Crystals of three elements: Young's modulus and minimum optical phonon frequency

I calculated the Young's modulus and minimum optical phonon frequency of 9 crystals of three elements with PBEsol, using GPAW 26.7.0, and collected the results in the following table.

| crystal | structure | Young's modulus (GPa) | min. optical phonon at Γ (cm⁻¹) |
|---|---|---|---|
| HfSiC2 | P3m1 | 165 | 159 |
| InAgAu | half-Heusler | 3 | 111 |
| LaAlHg2 | Heusler | 21 | 77 |
| GaAlSb2 | P-4m2 | 76 | 56 |
| AlIn5P6 | P-4m2 | 89 | 48 |
| ZnCd3Se4 | Cm | 47 | 34 |
| Cs3I2Br | Cmmm | 21 | 32 |
| LiBeSb | P4/nmm | 59 | 24 |
| LuTaO4 | Cmmm | 228 | -60 |

Across the table, the minimum optical phonon frequency did not follow the Young's modulus in any clear way. The highest Young's modulus in the table was found for LuTaO4, at 228 GPa, while the lowest Young's modulus was that of InAgAu, at 3 GPa.

A negative entry in the phonon table marked an imaginary frequency. We took this to mean that the structure was not stable as it was set up.